The maximum zone-centre phonon frequency without LO shift, minimum optical phonon frequency and band gap of crystals of space group R3m compared

Here we look at 15 crystals of space group R3m. Their maximum zone-centre phonon frequency without LO shift, minimum optical phonon frequency and band gap, given in the table, come from calculations with PBEsol carried out in VASP.

```json
[
  {"crystal": "Al3B2As3P2", "max. phonon at Γ, no LO shift (cm⁻¹)": 733, "min. optical phonon at Γ (cm⁻¹)": 55, "band gap (eV)": 0.421},
  {"crystal": "TiCrCN", "max. phonon at Γ, no LO shift (cm⁻¹)": 695, "min. optical phonon at Γ (cm⁻¹)": 188, "band gap (eV)": 0.000},
  {"crystal": "MgScGaO4", "max. phonon at Γ, no LO shift (cm⁻¹)": 662, "min. optical phonon at Γ (cm⁻¹)": 119, "band gap (eV)": 3.223},
  {"crystal": "GaInGeO4", "max. phonon at Γ, no LO shift (cm⁻¹)": 658, "min. optical phonon at Γ (cm⁻¹)": 52, "band gap (eV)": 0.801},
  {"crystal": "Tl3AsO3", "max. phonon at Γ, no LO shift (cm⁻¹)": 635, "min. optical phonon at Γ (cm⁻¹)": 16, "band gap (eV)": 1.181},
  {"crystal": "Tl3SbO3", "max. phonon at Γ, no LO shift (cm⁻¹)": 572, "min. optical phonon at Γ (cm⁻¹)": 20, "band gap (eV)": 1.149},
  {"crystal": "TlSiP", "max. phonon at Γ, no LO shift (cm⁻¹)": 457, "min. optical phonon at Γ (cm⁻¹)": 30, "band gap (eV)": 0.000},
  {"crystal": "Ga3InP4", "max. phonon at Γ, no LO shift (cm⁻¹)": 378, "min. optical phonon at Γ (cm⁻¹)": 50, "band gap (eV)": 1.010},
  {"crystal": "AlIn3Sb2P2", "max. phonon at Γ, no LO shift (cm⁻¹)": 326, "min. optical phonon at Γ (cm⁻¹)": 27, "band gap (eV)": 0.000},
  {"crystal": "Tl3SbS3", "max. phonon at Γ, no LO shift (cm⁻¹)": 306, "min. optical phonon at Γ (cm⁻¹)": 32, "band gap (eV)": 1.137},
  {"crystal": "GaTlSeS", "max. phonon at Γ, no LO shift (cm⁻¹)": 248, "min. optical phonon at Γ (cm⁻¹)": 46, "band gap (eV)": 0.000},
  {"crystal": "Hf2NiPtGe2", "max. phonon at Γ, no LO shift (cm⁻¹)": 246, "min. optical phonon at Γ (cm⁻¹)": 87, "band gap (eV)": 0.757},
  {"crystal": "Hg2TeS", "max. phonon at Γ, no LO shift (cm⁻¹)": 239, "min. optical phonon at Γ (cm⁻¹)": 19, "band gap (eV)": 0.000},
  {"crystal": "NaBiSeS", "max. phonon at Γ, no LO shift (cm⁻¹)": 223, "min. optical phonon at Γ (cm⁻¹)": 83, "band gap (eV)": 1.238},
  {"crystal": "GaHgSbTe", "max. phonon at Γ, no LO shift (cm⁻¹)": 207, "min. optical phonon at Γ (cm⁻¹)": 27, "band gap (eV)": 0.000}
]
```

Compare Tl3SbO3 and Tl3SbS3. Their band gap is almost equal (1.149 eV and 1.137 eV), while the maximum zone-centre phonon frequency without LO shift is 572 cm⁻¹ for the first and 306 cm⁻¹ for the second. Sorting the crystals by band gap leaves the maximum zone-centre phonon frequency without LO shift scattered, so within this table the two are not clearly related. Averaging the band gap over the 4 crystals that contain oxygen gives 1.589 eV, compared with 0.415 eV for the rest. With PBEsol, calculated band gaps usually come out smaller than the measured values.